# A table of longitudinal speed of sound, mean nearest-neighbour distance and transverse speed of sound for crystals of space group Imm2

Here we compare 14 crystals of space group Imm2 by their longitudinal speed of sound, mean nearest-neighbour distance and transverse speed of sound. Every value comes from a PET-OMat-S+D3(BJ) calculation in UPET.

| crystal | longitudinal speed of sound (km/s) | mean nearest-neighbour distance (Å) | transverse speed of sound (km/s) |
|---|---|---|---|
| Cd4HgSe5 | 3.35 | 2.6537 | 1.5 |
| Lu3NiPt2Bi3 | 3.63 | 2.7719 | 2.0 |
| Cd5TeSeS3 | 3.72 | 2.5975 | 1.7 |
| Zn2HgSe2S | 3.84 | 2.4394 | 1.9 |
| AlGa4In2Sb7 | 3.90 | 2.6980 | 2.2 |
| In3AsP2 | 4.44 | 2.5656 | 2.4 |
| Al2InSbP2 | 5.18 | 2.4421 | 2.8 |
| Hf3Si3N8 | 5.39 | 1.8134 | 2.5 |
| Ga3AsP2 | 5.50 | 2.3712 | 3.2 |
| AuSi2P3 | 5.64 | 2.2589 | 3.0 |
| Al3Ga2As3P2 | 5.86 | 2.4093 | 3.3 |
| Zr3Si3N8 | 6.96 | 1.8127 | 3.5 |
| Al3AsP2 | 7.03 | 2.3734 | 3.9 |
| B3AsP2 | 9.34 | 1.9618 | 6.0 |

No crystal here has a mean nearest-neighbour distance above that of Lu3NiPt2Bi3, 2.7719 Å, and none falls below that of Zr3Si3N8, 1.8127 Å. Sort the crystals by mean nearest-neighbour distance, and their longitudinal speeds of sound mostly run the other way. With a mean nearest-neighbour distance of 2.3734 Å, Al3AsP2 outranks Hf3Si3N8 at 1.8134 Å. Its longitudinal speed of sound, however, comes out higher: 7.03 km/s for Al3AsP2 against 5.39 km/s for Hf3Si3N8. The series B3AsP2 1.9618 Å, Al3AsP2 2.3734 Å, Ga3AsP2 2.3712 Å, In3AsP2 2.5656 Å shows no steady trend in the mean nearest-neighbour distance down the group.